For 12 films with (11-20) faces, the table gives the ionisation energy, minimum direct gap and electron affinity as calculated with LAK in VASP 6.6.1. Structures were not relaxed with the method used here but earlier, with PBEsol.

```
crystal                crystal structure                   film  ionisation energy (eV)  minimum direct gap (eV)  electron affinity (eV)
Cs2BrCl(11-20)                      R-3m                  5.0 Å                    5.87                     4.82                     1.0
Rb3Sr3C3S2O7F3(11-20)                  –  8 Å, S at the surface                    5.57                     3.54                     2.1
AlBN2(11-20)                        P3m1                  5.7 Å                    5.29                     2.75                     2.5
Si(11-20)                       P6_3/mmc        7.6 Å, H-capped                    5.20                     2.52                     3.0
YHSe(11-20)                        P-6m2                  7.6 Å                    5.29                     2.17                     3.1
NaBeAs(11-20)                   P6_3/mmc                  7.6 Å                    4.78                     2.16                     2.6
Al2SbP(11-20)                       P3m1                  8.2 Å                    5.29                     1.66                     3.6
GaAlSb2(11-20)                       R3m                  8.7 Å                    4.85                     1.38                     3.9
GaIn4SbAs4(11-20)                    R3m                  8.6 Å                    5.08                     1.32                     3.8
HgCdTe2(11-20)                       R3m                  6.9 Å                    5.15                     1.31                     3.8
B3BiSbAs(11-20)                     P3m1                  7.3 Å                    4.75                     0.88                     4.2
LiCoO2(11-20)                       R-3m                  7.0 Å                    4.77                     0.45                     4.4
```

Of all the crystals listed, Cs2BrCl(11-20) has the largest minimum direct gap (4.82 eV) and LiCoO2(11-20) the smallest (0.45 eV). A larger minimum direct gap mostly goes with a smaller electron affinity in this table. Compare GaAlSb2(11-20) with HgCdTe2(11-20). The minimum direct gap of GaAlSb2(11-20) is larger (1.38 eV against 1.31 eV), while its electron affinity is larger (3.9 eV against 3.8 eV). Grouping the crystals helps here: the 4 that contain antimony have a mean minimum direct gap of 1.31 eV, the rest a mean of 2.46 eV.